## Crystals that contain nitrogen, formation energy and minimum optical phonon frequency

10 crystals that contain nitrogen, formation energy and minimum optical phonon frequency. All values calculated with LDA in SIESTA.

| crystal | structure | formation energy (eV/atom) | min. optical phonon at Γ (cm⁻¹) |
|---|---|---|---|
| HfMoN2 | P-3m1 | -1.525 | 160 |
| ScAlN2 | P4/mmm | -2.035 | 223 |
| Zr3CN | R3c | -1.343 | 135 |
| Al2Ga2SbN3 | Cm | -0.666 | 63 |
| ScInN2 | R-3m | -1.356 | 143 |
| AgHgN | P-6m2 | 0.582 | 49 |
| GaBN2 | P3m1 | -0.987 | 266 |
| SrZrN2 | R-3m | -1.979 | 112 |
| CuSiN2 | P-6m2 | -0.015 | -239 |
| CuAgN | P-6m2 | 0.394 | 102 |

Formation energy: maximum 0.582 eV/atom (AgHgN), minimum -2.035 eV/atom (ScAlN2). Crystals with a higher formation energy mostly have a lower minimum optical phonon frequency. GaBN2 and SrZrN2 depart from this. The formation energy of GaBN2 is higher (-0.987 eV/atom against -1.979 eV/atom), but its minimum optical phonon frequency is higher (266 cm⁻¹ against 112 cm⁻¹). Where the table gives a negative phonon frequency, that frequency is imaginary, and the structure is not stable in this configuration.